Calculated density of states near the Fermi level and distance to the site's neighbours of point defects in crystals that contain tin

The table lists the density of states near the Fermi level and distance to the site's neighbours of 15 point defects in crystals that contain tin, which we calculate with rev-vdW-DF2 in VASP.

| crystal | crystal structure | defect | DOS within 0.4 eV of the Fermi level (states/eV per atom) | mean distance to neighbours (Å) |
|---|---|---|---|---|
| CuSn5O6 | P4mm | 8.33% N | 0.19 | 1.9203 |
| PtSnSe4 | P-3m1 | Sb-doped, cell of 24 atoms | 0.27 | 2.8020 |
| Si4Ge3Sn | P3m1 | 25% Al | 0.25 | 2.4762 |
| SnO | P4/nmm | 25% N | 0.21 | 2.1770 |
| NbSnS4 | P3m1 | Cr-doped, cell of 24 atoms | 0.26 | 2.4445 |
| GeSn | Fmmm | 10% Zn, +3% biaxial strain in the (001) plane | 0.45 | 2.8108 |
| CuSnO2 | P4mm | 12.5% Ga | 0.26 | 1.9337 |
| Sn | diamond | 12.5% Al | 0.39 | 2.7130 |
| WSnSe4 | P-6m2 | Nb-doped, cell of 24 atoms | 0.37 | 2.6368 |
| WSnTe4 | P-6m2 | 6.25% Sb | 0.51 | 2.7628 |
| WSnO5 | Pmma | 5% H | 0.16 | 2.0414 |
| VSnSe2S2 | P-3m1 | Sb-doped, cell of 24 atoms | 0.48 | 2.6133 |
| CuSn3O4 | P4mm | Ag-doped, cell of 32 atoms | 0.24 | 2.4651 |
| PtSiSnC | R3m | 12.5% As | 0.25 | 1.9627 |
| GeSnPbC | R3m | 25% Ga | 0.24 | 2.6408 |

- WSnTe4 with 6.25% Sb has the highest density of states near the Fermi level in the table (0.51 states/eV per atom), and WSnO5 with 5% H has the lowest density of states near the Fermi level (0.16 states/eV per atom).
- Crystals with a higher density of states near the Fermi level mostly have a larger distance to the site's neighbours as well.
- Cr-doped NbSnS4 departs from this tendency. Its density of states near the Fermi level is higher than that of GeSnPbC with 25% Ga (0.26 states/eV per atom against 0.24 states/eV per atom), but its distance to the site's neighbours is smaller (2.4445 Å against 2.6408 Å).
- The 5 crystals that contain oxygen have a mean density of states near the Fermi level of 0.21 states/eV per atom, and the others have one of 0.35 states/eV per atom.